I calculated the distance to the site's neighbours and density of states near the Fermi level of 12 point defects in crystals that contain niobium with PBEsol in VASP 6.6.1. The results are in the table.

| crystal | crystal structure | defect | mean distance to neighbours (Å) | DOS within 0.4 eV of the Fermi level (states/eV per atom) |
|---|---|---|---|---|
| Sr2TiNbO6 | P4/mmm | 8.33% N | 1.941 | 0.147 |
| TaNbCN | P-6 | 11.1% P | 2.390 | 0.280 |
| TaNb3C4 | C2/m | 25% H | 2.244 | 0.310 |
| Nb4N3 | I4/mmm | 6.67% O | 2.240 | 0.386 |
| Hf3NbN4 | Pm-3m | 12.5% Se | 2.485 | 0.404 |
| Nb2AlCu | Pmmm | 25% Zn, +1% biaxial strain in the (001) plane | 2.819 | 0.612 |
| NbAl2Co | P4/mmm | 25% Hf | 2.741 | 0.767 |
| Hf3Nb2Al3 | P6_3/mcm | 25% Sc | 2.786 | 0.831 |
| NbRu2Mo | P4/mmm | Zr-doped, cell of 32 atoms | 2.876 | 1.054 |
| Nb3Ge | Pm-3n | 12.5% Ga | 2.871 | 1.101 |
| Nb2CrCo3 | P6_3/mmc | 16.7% Zn | 2.418 | 1.256 |
| NbCo4Mo | F-43m | Ta-doped, cell of 24 atoms | 2.757 | 1.649 |

The distance to the site's neighbours is largest for Zr-doped NbRu2Mo (2.876 Å) and smallest for Sr2TiNbO6 with 8.33% N (1.941 Å). As a tendency, a higher density of states near the Fermi level goes with a larger distance to the site's neighbours. Nb2CrCo3 with 16.7% Zn and Nb2AlCu with 25% Zn go against this. The density of states near the Fermi level of Nb2CrCo3 with 16.7% Zn is higher (1.256 states/eV per atom against 0.612 states/eV per atom), but its distance to the site's neighbours is smaller (2.418 Å against 2.819 Å). The same kind of exception occurs for Ta-doped NbCo4Mo and Zr-doped NbRu2Mo. Although Ta-doped NbCo4Mo has the higher density of states near the Fermi level of the two (1.649 states/eV per atom against 1.054 states/eV per atom), its distance to the site's neighbours is smaller: 2.757 Å against 2.876 Å. Of the crystals, 3 contain aluminium. Their mean distance to the site's neighbours is 2.782 Å, that of the others 2.469 Å.